The table lists the band gap and maximum atomic spin moment of 7 crystals that contain iodine. We calculate all values with PBE in GPAW. For the geometry, we rely on a prior relaxation with PBEsol.

| crystal | structure | band gap (eV) | max. spin moment of an atom (μB) |
|---|---|---|---|
| Ba2CuI2Cl4 | I4/mmm | 0.000 | 0.14 |
| FeBiI | Pmn2_1 | 0.000 | 1.88 |
| Mn2PI | P3m1 | 0.000 | 3.82 |
| MnCd3As2I2 | P3m1 | 0.000 | 4.11 |
| MnSbSe2I | C2/m | 0.355 | 4.16 |
| Mn2BiSbSe4I2 | Cm | 0.392 | 4.16 |
| MnBiSe2I | C2/m | 0.387 | 4.17 |

Crystals with a larger maximum atomic spin moment tend to have a larger band gap as well. MnBiSe2I does not follow this trend. Its maximum atomic spin moment is larger than that of Mn2BiSbSe4I2 (4.17 μB against 4.16 μB), but its band gap is smaller (0.387 eV against 0.392 eV). With a maximum atomic spin moment of 4.11 μB for MnCd3As2I2 and 4.17 μB for MnBiSe2I, the two crystals are almost equal in this respect, yet the band gap is 0.000 eV for MnCd3As2I2 and 0.387 eV for MnBiSe2I. The largest maximum atomic spin moment we find is that of MnBiSe2I, 4.17 μB, and the smallest maximum atomic spin moment is that of Ba2CuI2Cl4, 0.14 μB. Taking the 3 crystals that contain selenium as one group, we obtain a mean maximum atomic spin moment of 4.16 μB. The other crystals give 2.49 μB.

Whether all of these crystals can be made is a question these calculations do not answer, and some of them exist only on paper.